The values of bulk modulus and Poisson's ratio shown here for 18 crystals that contain fluorine were obtained from calculations with PET-MAD-S 1.6, run in UPET 0.3.1. The mean atomic mass in the table comes from the formula of each crystal rather than from the calculations.

| crystal | bulk modulus (GPa) | mean atomic mass (u) | Poisson's ratio |
|---|---|---|---|
| NaF (zinc blende) | 36.6 | 20.99 | 0.415 |
| Cd2HgF6 (Immm) | 108.8 | 59.93 | 0.370 |
| LaLuF6 (P2/m) | 74.1 | 53.48 | 0.333 |
| Sc2BiF9 (Cmmm) | 81.0 | 39.16 | 0.327 |
| Zn2CdBr4F2 (I4/mmm) | 39.0 | 66.75 | 0.324 |
| Pb2BrClF2 (P4mm) | 44.8 | 94.62 | 0.317 |
| Nb2F (Fmmm) | 155.0 | 68.27 | 0.315 |
| CaPbF4 (P2_1/m) | 52.7 | 53.88 | 0.315 |
| CsKF2 (P4/mmm) | 25.5 | 52.50 | 0.307 |
| BaAsF (Cmcm) | 45.4 | 77.08 | 0.288 |
| Sr2CdSe2F2 (P-4m2) | 53.6 | 69.08 | 0.273 |
| CsGeI2F (P4/mmm) | 26.6 | 95.67 | 0.269 |
| Ba2Sn2N3F3 (Cm) | 76.0 | 61.11 | 0.259 |
| AlAgPt2F12 (P-1) | 29.5 | 47.06 | 0.241 |
| RbMg2TlF6 (P4/mmm) | 71.6 | 45.24 | 0.233 |
| LiF (rock salt) | 70.4 | 12.97 | 0.203 |
| RbWN2F (P4/mmm) | 151.2 | 63.26 | 0.198 |
| CsWN2F (P4/mmm) | 142.6 | 72.75 | 0.186 |

Within this set, there is no evident tendency linking bulk modulus with Poisson's ratio. The 3 crystals that contain nitrogen have a mean Poisson's ratio of 0.214, compared with 0.302 for the others. The Poisson's ratio ranges from 0.186 for CsWN2F to 0.415 for NaF.